### Table of Young's modulus and Poisson's ratio for crystals that contain gallium

For 12 crystals that contain gallium, the Young's modulus and Poisson's ratio were calculated with SevenNet-0+D3(BJ) in SevenNet and are given in the table.

| crystal | structure | Young's modulus (GPa) | Poisson's ratio |
|---|---|---|---|
| Ga6In2Se5S3 | P3m1 | 37.90 | 0.295 |
| Al2GaTl3TeSe5 | Cm | 26.14 | 0.317 |
| AlGa4As4P | R3m | 75.45 | 0.319 |
| Ga5As4P | R3m | 71.32 | 0.323 |
| ScAlGaN3 | Cc | 181.62 | 0.328 |
| ScGa2InO6 | R3 | 182.21 | 0.337 |
| ScGaIn2O6 | R-3 | 164.52 | 0.340 |
| AlGaBP3 | Pm | 94.04 | 0.340 |
| Ga2BiSbTe6 | Pm | 25.43 | 0.346 |
| Sr2CaGa3Ge3H3 | R3 | 43.33 | 0.348 |
| Al4GaSb2P3 | R3m | 59.89 | 0.349 |
| La2AlGaO6 | R-3 | 151.40 | 0.353 |

Among these crystals, the Poisson's ratio is highest for La2AlGaO6 (0.353) and lowest for Ga6In2Se5S3 (0.295). The Poisson's ratio and the Young's modulus appear unrelated across these crystals.